Computed values of band gap and effective hole mass for crystals of three elements

For 12 crystals of three elements, the table gives the band gap and effective hole mass as calculated with GLLB-SC in GPAW. Before these calculations, the structures were relaxed with HSE06.

| crystal | band gap (eV) | hole mass (mₑ) |
|---|---|---|
| KTlO (C2/m) | 2.9 | 1.89 |
| Si3Sn3N8 (Imm2) | 3.2 | 0.85 |
| Ba3Se2S (Immm) | 4.1 | 0.62 |
| Mg5TeSe4 (I4/m) | 3.4 | 0.44 |
| Al3BP4 (Amm2) | 1.7 | 0.37 |
| ZnSiP2 (P-4m2) | 1.6 | 0.31 |
| GaInP2 (P3m1) | 1.2 | 0.29 |
| B4SbP3 (I-42m) | 1.5 | 0.28 |
| MgPbP2 (I-42d) | 1.3 | 0.28 |
| B4AsP3 (I-42m) | 1.8 | 0.27 |
| Ga2SiSe (I-42d) | 1.9 | 0.22 |
| ZnGeP2 (P-4m2) | 0.6 | 0.19 |

The band gap ranges from 0.6 eV for ZnGeP2 to 4.1 eV for Ba3Se2S. The effective hole mass and the band gap mostly rise together: crystals with a larger effective hole mass usually show a larger band gap. GaInP2 and Ga2SiSe go against this tendency: GaInP2 has the larger effective hole mass of the two (0.29 mₑ against 0.22 mₑ), yet its band gap, 1.2 eV, is smaller than that of Ga2SiSe, 1.9 eV. Averaged over the 7 crystals that contain phosphorus, the band gap is 1.4 eV. Over the remaining crystals it is 3.1 eV.